## Minimum direct gaps for a set of crystals that contain germanium

Please find below the minimum direct gaps of 8 crystals that contain germanium, which I calculated with LDA in Quantum ESPRESSO. All structures had first been relaxed with r2SCAN+D3(BJ), and the calculations were made on those. Unlike the other columns, the mean atomic mass is taken from the formula rather than from the calculations.

| crystal | structure | minimum direct gap (eV) | mean atomic mass (u) |
|---|---|---|---|
| GeS2 | P3_121 | 1.9 | 45.6 |
| GeS2 | CdI2 type | 1.1 | 45.6 |
| GeBr4 | P-43m | 2.2 | 78.4 |
| GeSn3Se8 | P-3m1 | 0.3 | 88.4 |
| La2GeBr2 | R-3m | 0.4 | 102.1 |
| ZrGeTe4 | Cmc2_1 | 0.3 | 112.4 |
| GeI4 | P-43m | 0.8 | 116.0 |
| La2GeI2 | R-3m | 0.3 | 120.8 |

Crystals with a higher mean atomic mass tend, on the whole, to have a smaller minimum direct gap. For GeI4 and GeSn3Se8 the tendency is reversed. The mean atomic mass is 116.0 u for GeI4 and 88.4 u for GeSn3Se8, while the minimum direct gap is 0.8 eV and 0.3 eV, so that the minimum direct gap of GeI4 is larger despite its higher mean atomic mass.